## Crystals of space group C2/m compared by formation energy, effective hole mass and band gap

Using VASP 6.6.1 at the PBEsol level, the formation energy, effective hole mass and band gap were obtained for 7 crystals of space group C2/m. They are listed below.

```
crystal	formation energy (eV/atom)	hole mass (mₑ)	band gap (eV)
AlIn3N4	-0.1388	0.833	0.682
ZrHfSn2S8	-0.9439	0.346	0.343
Mg3Te2S	-0.9778	0.306	0.346
Sc2Al3GaN6	-1.3648	0.513	1.631
NaCrO2	-1.9626	2.313	1.440
Zr3Ti2O10	-3.2670	0.951	2.328
Y6TaNbO14	-3.5014	1.744	3.014
```

The extremes of effective hole mass are NaCrO2 with 2.313 mₑ and Mg3Te2S with 0.306 mₑ. Where the effective hole mass is larger, the band gap is mostly larger too. The tendency does not hold for NaCrO2 and Zr3Ti2O10. Although NaCrO2 has the larger effective hole mass of the two (2.313 mₑ, 0.951 mₑ), its band gap of 1.440 eV is smaller than the 2.328 eV of Zr3Ti2O10. Splitting the table, the 3 crystals that contain oxygen average 1.669 mₑ in effective hole mass, while the others average 0.499 mₑ. Band gaps calculated with PBEsol are usually smaller than measured ones.